The table lists transverse speed of sound, minimum optical phonon frequency, mean nearest-neighbour distance and longitudinal speed of sound for 10 crystals that contain sulfur, calculated with PBEsol in the unnamed plane-wave code.

| crystal | structure | transverse speed of sound (km/s) | min. optical phonon at Γ (cm⁻¹) | mean nearest-neighbour distance (Å) | longitudinal speed of sound (km/s) |
|---|---|---|---|---|---|
| TaMoCS | P3m1 | 4.0 | 165.1 | 2.287 | 6.761 |
| Mg6SeS5 | P-62m | 3.8 | 133.4 | 2.583 | 6.691 |
| LiMg2InS4 | I-42m | 2.5 | 99.8 | 2.436 | 5.048 |
| Zn2SeS | P-4m2 | 2.6 | 78.0 | 2.359 | 4.843 |
| AlGaCu2SeS3 | P1 | 2.8 | 73.5 | 2.284 | 5.484 |
| BaSrCu2S2F2 | P4mm | 2.5 | 66.3 | 2.429 | 4.665 |
| Ga2Cu2Te3S | C2 | 2.2 | 59.6 | 2.388 | 4.163 |
| Sc2CuAgS4 | I-4 | 1.6 | 34.9 | 2.352 | 4.746 |
| Zn2Hg2SeS3 | P3m1 | 1.8 | 22.3 | 2.423 | 3.811 |
| LaSc2S4Br | P4/mmm | 2.2 | 18.6 | 2.557 | 4.946 |

The highest minimum optical phonon frequency belongs to TaMoCS (165.1 cm⁻¹), the lowest to LaSc2S4Br (18.6 cm⁻¹). As a rule, where the minimum optical phonon frequency is higher, the transverse speed of sound is higher too. Not every pair follows the rule. The minimum optical phonon frequency of LiMg2InS4 is higher than that of AlGaCu2SeS3, 99.8 cm⁻¹ against 73.5 cm⁻¹, yet its transverse speed of sound, 2.5 km/s, is lower than that of AlGaCu2SeS3, 2.8 km/s.